Below we give the surface energy, ionisation energy, minimum direct gap and electron affinity for 8 films with (100) faces, as calculated with r2SCAN+D3(BJ)-ATM in the unnamed plane-wave code.

| crystal | crystal structure | film | surface energy (J/m²) | ionisation energy (eV) | minimum direct gap (eV) | electron affinity (eV) |
|---|---|---|---|---|---|---|
| Ag3AsS4(100) | Pmn2_1 | 15.5 Å | 0.444 | 5.914 | 1.355 | 4.58 |
| Al2GaInN4(100) | I-4 | 11.4 Å | 3.038 | 5.045 | 0.797 | 4.42 |
| GaCuS2(100) | Pmn2_1 | 3.8 Å | 0.461 | 5.351 | 1.423 | 3.93 |
| SrAlGaSe4(100) | P4/nbm | 7.7 Å | 0.343 | 6.400 | 2.961 | 3.50 |
| Mg2ZnCd2S5(100) | Imm2 | 4.0 Å | 0.571 | 6.335 | 2.990 | 3.35 |
| Sr2ZrTiO6(100) | I4/m | 11.1 Å | 1.353 | 6.376 | 3.446 | 2.94 |
| SrCl2(100) | Pnnm | 13.2 Å | 0.363 | 7.758 | 5.786 | 2.01 |
| Li2MgZrO4(100) | I-4m2 | 6.3 Å | 1.249 | 5.311 | 3.437 | 1.89 |

Of all entries, SrCl2(100) shows the highest ionisation energy, at 7.758 eV, while Al2GaInN4(100) shows the lowest ionisation energy, at 5.045 eV. The surface energy and the ionisation energy run in opposite directions: where the surface energy is higher, the ionisation energy is usually lower. Sr2ZrTiO6(100) and GaCuS2(100) illustrate a departure: the surface energy is 1.353 J/m² for Sr2ZrTiO6(100) and 0.461 J/m² for GaCuS2(100), but the ionisation energy of Sr2ZrTiO6(100) (6.376 eV) is higher than that of GaCuS2(100) (5.351 eV). For the 3 entries that contain strontium, the average ionisation energy comes to 6.845 eV, while the remaining entries average 5.591 eV.